For this table we took 10 films that contain vanadium and ran PBEsol calculations in the unnamed code to get their work function, surface energy, net spin moment per atom and mean nearest-neighbour distance.

\begin{tabular}{lrrrrrr}
\hline
crystal & crystal structure & film & work function (eV) & surface energy (J/m²) & net moment per atom (μB) & mean nearest-neighbour distance (Å) \\
\hline
VMnO4(100) & Cmmm & 12.6 Å & 6.24 & 0.759 & 0.543 & 1.8207 \\
NbVO4(110) & I4\_1md & 9.4 Å & 5.27 & 1.021 & 0.333 & 1.8941 \\
TiVO4(100) & P-42\_1m & 4.6 Å & 5.16 & 0.820 & 0.167 & 1.7912 \\
VInO3(001) & Pnma & 10.4 Å & 3.93 & 0.914 & 0.300 & 1.9584 \\
VAlCo2(110) & Heusler & 6.0 Å & 4.76 & 2.432 & 0.024 & 2.3853 \\
ZrVSe4(010) & Pc & 12.6 Å & 5.24 & 0.959 & 0.167 & 2.5102 \\
Zr2Ti2VN5(010) & Imm2 & 4.4 Å & 2.70 & 1.422 & 0.048 & 2.0896 \\
Nb2VWO8(010) & Cmm2 & 10.2 Å & 4.29 & 1.027 & 0.165 & 1.9316 \\
Mg4VO5(001) & I4/m & 6.4 Å & 2.22 & 1.054 & 0.300 & 2.1026 \\
CsVBr3(11-20) & P6\_3/mmc & 11.2 Å & 3.04 & 0.149 & 0.589 & 2.7771 \\
\hline
\end{tabular}

Crystals whose surface energy was higher usually had a net spin moment per atom that was smaller, with some exceptions. An exception we marked was NbVO4(110). Its surface energy of 1.021 J/m² was higher than the 0.820 J/m² of TiVO4(100), but its net spin moment per atom of 0.333 μB came out larger than the 0.167 μB of TiVO4(100). For net spin moment per atom, the range ran from 0.024 μB for VAlCo2(110) up to 0.589 μB for CsVBr3(11-20).